Results for crystals that contain cobalt: mean nearest-neighbour distance and density

Calculated mean nearest-neighbour distance and density for 8 crystals that contain cobalt are tabulated here. Method: PBEsol, program: Quantum ESPRESSO 7.5. The atomic mass column is taken from the formula and was not calculated.

```
crystal    structure  mean atomic mass (u)  mean nearest-neighbour distance (Å)  density (g/cm³)
CoCuPt2         R-3m                 128.2                               2.6111           16.129
NbCo2       P6_3/mmc                  70.3                               2.4745            9.556
CoIrSi2         P2_1                  76.8                               2.3537           10.674
ScCo2Si2      I4/mmm                  43.8                               2.3502            5.503
Co6Si5Ge        Pmm2                  47.2                               2.3338            7.064
Co2GeSeS2       P2_1                  55.6                               2.2392            6.603
FeCoB           Fmmm                  41.9                               2.1076            8.134
CoF2          rutile                  32.3                               1.9743            4.769
```

Where the mean atomic mass is higher, the mean nearest-neighbour distance is larger in most cases. Not every pair follows this. For Co2GeSeS2 the mean atomic mass is 55.6 u, for ScCo2Si2 it is 43.8 u, yet the mean nearest-neighbour distance of Co2GeSeS2, at 2.2392 Å, is smaller than the 2.3502 Å of ScCo2Si2. The mean nearest-neighbour distance spans 1.9743 Å (CoF2) to 2.6111 Å (CoCuPt2).